### Crystals of two elements: effective electron mass and effective hole mass

Calculations with GLLB-SC in GPAW 26.7.0 gave the effective electron mass and effective hole mass shown here for 7 crystals of two elements. Lattice parameters and atomic positions come from an earlier relaxation with PBE. The mean atomic mass follows directly from the formula of each crystal and is not a result of the calculations.

| crystal | electron mass (mₑ) | mean atomic mass (u) | hole mass (mₑ) |
|---|---|---|---|
| ZnS (wurtzite) | 0.197 | 49 | 0.4 |
| ZnO (wurtzite) | 0.226 | 41 | 0.7 |
| CdTe (wurtzite) | 0.080 | 120 | 0.2 |
| GeO2 (rutile) | 0.257 | 35 | 1.6 |
| GaN (wurtzite) | 0.178 | 42 | 0.4 |
| ZnSe (wurtzite) | 0.116 | 72 | 0.3 |
| ZnTe (wurtzite) | 0.095 | 96 | 0.2 |

A larger effective hole mass mostly goes with a larger effective electron mass in this set. Along the series ZnO 0.226 mₑ, ZnS 0.197 mₑ, ZnSe 0.116 mₑ, ZnTe 0.095 mₑ, the effective electron mass decreases at each step down the group.